The table lists the maximum atomic spin moment and surface energy of 7 films with (11-20) faces. All values were calculated with PBE in VASP 6.6.1.

```
crystal           crystal structure   film  max. spin moment of an atom (μB)  surface energy (J/m²)
Rb2LiFeF6(11-20)              P-3m1  6.1 Å                               4.1                    0.2
KTiS2(11-20)                   R-3m  5.5 Å                               0.5                    0.3
CrAuS2(11-20)                  R-3m  3.6 Å                               2.9                    0.5
MnCrTe2(11-20)                P-3m1  6.3 Å                               3.9                    0.5
CrAgS2(11-20)                   R3m  5.3 Å                               3.0                    0.6
FeNi4Pt2(11-20)                R-3m  6.6 Å                               3.1                    1.9
CoCu(11-20)                 WC type  8.7 Å                               1.8                    1.9
```

The 3 crystals that contain sulfur have a mean surface energy of 0.5 J/m². The others have a mean of 1.1 J/m². There is no clear link between the surface energy and the maximum atomic spin moment here.